Values of maximum zone-centre phonon frequency without LO shift, effective electron mass, band gap and minimum optical phonon frequency are given for 13 crystals of space group Cm. All were calculated with PBE+D3(BJ) in VASP 6.6.1.

```
crystal    max. phonon at Γ, no LO shift (cm⁻¹)  electron mass (mₑ)  band gap (eV)  min. optical phonon at Γ (cm⁻¹)
Al2BAsN4                                    911                1.08            0.8                             96.6
AlB2PN2                                    1379                0.66            0.6                            176.9
WMo3S8                                      467                0.65            0.8                             35.6
BeSnS2                                      562                0.48            1.3                            108.7
MgSn3O4                                     565                0.39            1.2                             30.0
Al2GaBN4                                    904                0.37            3.0                            117.8
AlInSe3                                     362                0.37            0.5                             34.8
Al4Te2SeS                                   454                0.34            0.8                             53.1
Ga4Te2SeS                                   309                0.31            0.5                             50.5
As4P3Br3                                    368                0.28            0.4                             32.0
ZnSnS2                                      305                0.26            1.1                             71.5
As2Se2S                                     321                0.16            0.7                             55.2
In4Te2SeS                                   263                0.08            0.3                             34.6
```

Crystals with a larger effective electron mass tend to have a higher maximum zone-centre phonon frequency without LO shift. An exception is WMo3S8: its effective electron mass is larger than that of Al2GaBN4 (0.65 mₑ against 0.37 mₑ), but its maximum zone-centre phonon frequency without LO shift is lower (467 cm⁻¹ against 904 cm⁻¹).

Some of these crystals exist only on paper, and calculations of this kind do not show which of them can be made.